For 13 crystals that contain nitrogen, the energy of the first bright exciton and exciton binding energy listed in the table are results of calculations carried out with VASP at the HSE06+BSE level. The crystal structures used here had previously been relaxed with HSE06+D3.

```
crystal     structure  first bright exciton (eV)  binding energy of the lowest direct exciton (eV)
CuCN             P6mm                        2.8                                              0.58
AgCN             P6mm                        3.5                                              0.72
CuC2N3           Cmcm                        3.3                                              0.81
AgC2N3           Cmcm                        3.9                                              1.06
TeH4CN2          Pnma                        2.6                                              1.17
H4SeCN2          Pnma                        3.3                                              1.44
AsNF2          Cmc2_1                        4.2                                              1.76
H4SeCN2      P2_12_12                        3.5                                              1.82
HgH4C3NCl2        P-1                        3.5                                              1.95
H4SeCN2       P-42_1m                        3.5                                              2.16
AsPN2F4            Cm                        4.4                                              2.18
PNF2           Cmc2_1                        5.4                                              2.34
H4CSN2        P-42_1m                        4.1                                              2.47
```

Of the crystals in the table, H4CSN2 has the largest exciton binding energy, at 2.47 eV, while CuCN has the smallest, at 0.58 eV. On the whole, the energy of the first bright exciton and the exciton binding energy rise together: where the energy of the first bright exciton is higher, the exciton binding energy is usually larger too. One pair that goes against it is AgCN and TeH4CN2. Although AgCN has the higher energy of the first bright exciton, 3.5 eV compared with 2.6 eV, its exciton binding energy of 0.72 eV is smaller than the 1.17 eV of TeH4CN2.